In the following table I have gathered the volume per atom and density of 9 crystals of space group R-3m, which were obtained from PBEsol calculations carried out in VASP 6.6.1. The column for mean atomic mass follows from the formula alone and is therefore not a calculated result.

| crystal | volume per atom (Å³) | mean atomic mass (u) | density (g/cm³) |
|---|---|---|---|
| Pb5Se2S3 | 26.750 | 129 | 8.008 |
| Zn2PF | 14.617 | 45 | 5.133 |
| Ag4Se3 | 20.053 | 95 | 7.907 |
| Zr3HfSe8 | 21.164 | 90 | 7.087 |
| KPd2O3 | 16.403 | 50 | 5.061 |
| Ti2CO | 9.790 | 31 | 5.247 |
| TiZnH6 | 6.260 | 15 | 3.956 |
| TiTa2Nb2C5 | 10.785 | 66 | 10.095 |
| Zr4TiN5 | 11.320 | 48 | 7.082 |

The mean atomic mass and the volume per atom appear to be linked, since a higher mean atomic mass generally comes with a larger volume per atom in this set. One exception can be seen when comparing TiTa2Nb2C5 with Zn2PF. Although TiTa2Nb2C5 has the higher mean atomic mass (66 u against 45 u), its volume per atom of 10.785 Å³ is smaller than that of Zn2PF, which is 14.617 Å³.